# Distance to the site's neighbours and change in volume per atom of point defects in crystals that contain lanthanum

For 17 point defects in crystals that contain lanthanum, the distance to the site's neighbours and change in volume per atom were calculated with PET-MAD-S 1.6 in UPET. The results are listed in the table below.

```
crystal,crystal structure,defect,mean distance to neighbours (Å),change in volume (%)
LaRuSi,P4/nmm,"Ge-doped, cell of 24 atoms",2.549,0.375
LaGaO3,R-3c,4.17% F,2.126,0.987
LaHg,P4/mmm,"6.25% Cd, +3% biaxial strain in the (001) plane",3.602,0.085
La2Mg17,R-3m,"Ba-doped, cell of 38 atoms",3.847,2.284
LaZr3Si4,Pm,"8.33% Nb, −0.75% biaxial strain in the (001) plane",2.766,-0.621
La4Sb3,I-43d,"Pb-doped, cell of 28 atoms",3.363,0.330
Sr3LaSi8,R32,"As-doped, cell of 24 atoms",2.542,1.448
LaCuO3,R-3c,25% Cd,2.129,6.207
La2Hf3CN4,R-3m,8.33% O,2.329,0.040
LaAl2Ge2,P-3m1,"Cd-doped, cell of 30 atoms",2.693,1.283
LaYCu2Sb4,P4mm,"Ba-doped, cell of 32 atoms",3.424,1.554
LaNiAuSn2,Cmme,"Sb-doped, cell of 30 atoms",2.748,0.059
LaC2,I4/mmm,"Ba-doped, cell of 24 atoms",2.943,3.096
LaRu3B2,P6/mmm,16.7% Y,3.150,-0.635
LaAl6,P4/nbm,"Zr-doped, cell of 28 atoms",3.129,-6.994
LaB6,Pm-3m,4.17% Al,2.012,5.058
La2SeS,P4/mmm,"Te-doped, cell of 32 atoms",3.181,2.083
```

In this set of crystals, change in volume per atom and distance to the site's neighbours appear to be unrelated. Of the crystals listed, LaCuO3 with 25% Cd has the largest change in volume per atom, 6.207 %, and Zr-doped LaAl6 has the smallest, -6.994 %.